## Calculated lattice parameter a and density for crystals of space group P4/mmm that contain sulfur

For 12 crystals of space group P4/mmm that contain sulfur the lattice parameter a and density were computed with LDA, using CP2K 2026.2, and the results are listed below. The mean atomic mass column comes from the chemical formula alone, not from the calculations.

```
crystal     mean atomic mass (u)  a (Å)  density (g/cm³)
Ge2TeS                        76  3.978              5.7
SnPb3S4                      109  4.078              7.5
Sn2TeS                        99  4.246              6.1
Zn4Se3S                       66  3.656              6.4
PbSnS2                        98  4.071              6.8
CaSn3Se2S2                    77  5.786              5.3
Pb2TeS                       144  4.324              8.4
KCu4S3                        49  3.779              5.0
Cd4Se3S                       90  3.921              7.0
Zn2TeS                        73  3.779              6.3
Ge2SeS                        64  3.827              5.4
MgPbSeS                       86  3.986              6.2
```

CaSn3Se2S2 has the largest lattice parameter a, at 5.786 Å, while Zn4Se3S has the smallest, at 3.656 Å. Crystals with a larger lattice parameter a tend to have a higher mean atomic mass as well, though this is a tendency rather than a strict rule. CaSn3Se2S2 and SnPb3S4 are a case where the trend breaks. Although CaSn3Se2S2 has the larger lattice parameter a, at 5.786 Å versus 4.078 Å, its mean atomic mass is lower, at 77 u versus 109 u. The series Ge2TeS 3.978 Å, Sn2TeS 4.246 Å, Pb2TeS 4.324 Å changes one element down a group, and the lattice parameter a increases each time.